PW91 calculations in SIESTA 5.4.2 give the work function and net spin moment per atom of the 7 films that contain nickel listed here. Before these calculations, all structures had been relaxed with PBE.

```json
[
  {"crystal": "Mn2NiAg(110)", "crystal structure": "P4/mmm", "film": "8.1 Å", "work function (eV)": 4.03, "net moment per atom (μB)": 2.2},
  {"crystal": "Fe2Ni9Pt(0001)", "crystal structure": "P-3m1", "film": "18.6 Å", "work function (eV)": 4.94, "net moment per atom (μB)": 1.0},
  {"crystal": "FeCoNi(11-20)", "crystal structure": "P3m1", "film": "6.3 Å", "work function (eV)": 3.99, "net moment per atom (μB)": 1.8},
  {"crystal": "NiPd(11-20)", "crystal structure": "R-3m", "film": "8.1 Å", "work function (eV)": 4.43, "net moment per atom (μB)": 0.6},
  {"crystal": "MnCoNi2(110)", "crystal structure": "Pmmm", "film": "8.3 Å", "work function (eV)": 4.42, "net moment per atom (μB)": 1.7},
  {"crystal": "La2NiS4(100)", "crystal structure": "I4/mmm", "film": "11.7 Å", "work function (eV)": 4.95, "net moment per atom (μB)": 0.1},
  {"crystal": "Ni3Pt(111)", "crystal structure": "Cu3Au type", "film": "10.6 Å", "work function (eV)": 4.95, "net moment per atom (μB)": 0.7}
]
```

- For Fe2Ni9Pt(0001), work function 4.94 eV and net spin moment per atom 1.0 μB, for La2NiS4(100), 4.95 eV and 0.1 μB: close in work function, clearly apart in net spin moment per atom.
- A larger work function tends to go with a smaller net spin moment per atom.
- Mn2NiAg(110) and FeCoNi(11-20) run against this: Mn2NiAg(110) has the larger work function (4.03 eV against 3.99 eV), yet its net spin moment per atom is larger (2.2 μB against 1.8 μB).